**Density and volume per atom of crystals that contain copper**

We calculate the density and volume per atom of 7 crystals that contain copper with PBEsol, running GPAW, and collect the results in this table. Unlike the other columns, the mean atomic mass follows from the formula rather than from the calculations.

```json
[
  {"crystal": "AlNiCuMo", "structure": "P4mm", "mean atomic mass (u)": 61.29, "density (g/cm³)": 8.071, "volume per atom (Å³)": 12.6},
  {"crystal": "CuRh2Se4", "structure": "spinel", "mean atomic mass (u)": 83.61, "density (g/cm³)": 7.227, "volume per atom (Å³)": 19.2},
  {"crystal": "Co4NiCuS8", "structure": "F-43m", "mean atomic mass (u)": 43.89, "density (g/cm³)": 5.107, "volume per atom (Å³)": 14.3},
  {"crystal": "La2ZrCuS6", "structure": "Fm-3m", "mean atomic mass (u)": 62.50, "density (g/cm³)": 4.924, "volume per atom (Å³)": 21.1},
  {"crystal": "Al6CoCu2", "structure": "P-3m1", "mean atomic mass (u)": 38.66, "density (g/cm³)": 4.151, "volume per atom (Å³)": 15.5},
  {"crystal": "LiNi3Cu3Sn", "structure": "Amm2", "mean atomic mass (u)": 61.55, "density (g/cm³)": 8.401, "volume per atom (Å³)": 12.2},
  {"crystal": "VCuSeS", "structure": "Pmm2", "mean atomic mass (u)": 56.38, "density (g/cm³)": 4.791, "volume per atom (Å³)": 19.5}
]
```

La2ZrCuS6 has the largest volume per atom in the table, at 21.1 Å³, and LiNi3Cu3Sn has the smallest, at 12.2 Å³. Crystals with a higher density mostly have a smaller volume per atom.

Compare La2ZrCuS6 with Al6CoCu2: La2ZrCuS6 has a higher density (4.924 g/cm³ against 4.151 g/cm³), and still its volume per atom is larger (21.1 Å³ against 15.5 Å³). La2ZrCuS6 is denser than Al6CoCu2 despite taking more volume per atom. The reason is the mean atomic mass, 62.50 u for La2ZrCuS6 against 38.66 u for Al6CoCu2.